## Change in volume per atom, distance to the site's neighbours, maximum atomic spin moment and maximum gap near the Fermi level in a set of point defects in crystals that contain chlorine

For 16 point defects in crystals that contain chlorine, the change in volume per atom, distance to the site's neighbours, maximum atomic spin moment and maximum gap near the Fermi level were calculated with PBE using VASP, and the results are collected in the table below.

| crystal | crystal structure | defect | change in volume (%) | mean distance to neighbours (Å) | max. spin moment of an atom (μB) | max. gap near the Fermi level (eV) |
|---|---|---|---|---|---|---|
| LaClO | P4/nmm | S-doped, cell of 24 atoms | 0.458 | 3.4877 | 0.43 | 3.1 |
| LaCl3 | P6_3/m | Se-doped, cell of 24 atoms | 1.622 | 3.3546 | 0.47 | 2.1 |
| K4NaCl5 | R-3m | Se-doped, cell of 30 atoms | 1.495 | 3.2953 | 0.50 | 3.5 |
| Rb2CaSnCl6 | R3 | Ba-doped, cell of 30 atoms | 0.357 | 3.1946 | 0.36 | 2.5 |
| CaHCl | P6_3/mmc | Te-doped, cell of 24 atoms | 4.046 | 3.1305 | 0.31 | 3.2 |
| NaCl | rock salt | S-doped, cell of 32 atoms | 0.707 | 2.8824 | 0.48 | 3.9 |
| Na4AgCl5 | Immm | Se-doped, cell of 30 atoms | 0.506 | 2.8076 | 0.22 | 2.2 |
| Cs2CdPbCl6 | P4/mmm | Se-doped, cell of 40 atoms | 0.953 | 2.7908 | 0.50 | 1.7 |
| LiCl | wurtzite | Se-doped, cell of 36 atoms | 1.648 | 2.6082 | 0.49 | 3.8 |
| MnNiCl4 | Cmmm | Li-doped, cell of 24 atoms | 0.815 | 2.5399 | 4.22 | 0.2 |
| MgCl2 | P4_2/mnm | S-doped, −1% biaxial strain in the (001) plane, cell of 24 atoms | 0.361 | 2.5387 | 0.52 | 3.3 |
| RbVCl3 | P6_3/mmc | 8.33% S | -1.402 | 2.3556 | 2.51 | 0.3 |
| FePCl | Pmn2_1 | 12.5% S | -2.839 | 2.3215 | 0.59 | 0.3 |
| LuBi2ClO4 | P4/mmm | 25% Ti | -3.245 | 1.9527 | 0.69 | 1.6 |
| YBi2ClO4 | P4/mmm | Ti-doped, cell of 32 atoms | -1.551 | 1.9478 | 0.64 | 1.7 |
| CsRbCl2O6 | R3m | Se-doped, cell of 30 atoms | 1.259 | 1.6883 | 0.20 | 4.2 |

Taken as a whole, the table suggests that a smaller maximum atomic spin moment usually accompanies a larger maximum gap near the Fermi level. One departure from the trend involves Se-doped LiCl and Se-doped Na4AgCl5. The maximum gap near the Fermi level is 3.8 eV for Se-doped LiCl and 2.2 eV for Se-doped Na4AgCl5, whereas the maximum atomic spin moment is 0.49 μB and 0.22 μB respectively, so the maximum atomic spin moment of Se-doped LiCl is larger despite its larger maximum gap near the Fermi level. Another exception is found in S-doped MgCl2 and Se-doped LaCl3. Although S-doped MgCl2 has the larger maximum gap near the Fermi level, at 3.3 eV compared with 2.1 eV, its maximum atomic spin moment is larger, being 0.52 μB against 0.47 μB for Se-doped LaCl3. In terms of maximum gap near the Fermi level, Se-doped CsRbCl2O6 (4.2 eV) and Li-doped MnNiCl4 (0.2 eV) mark the two ends of the range.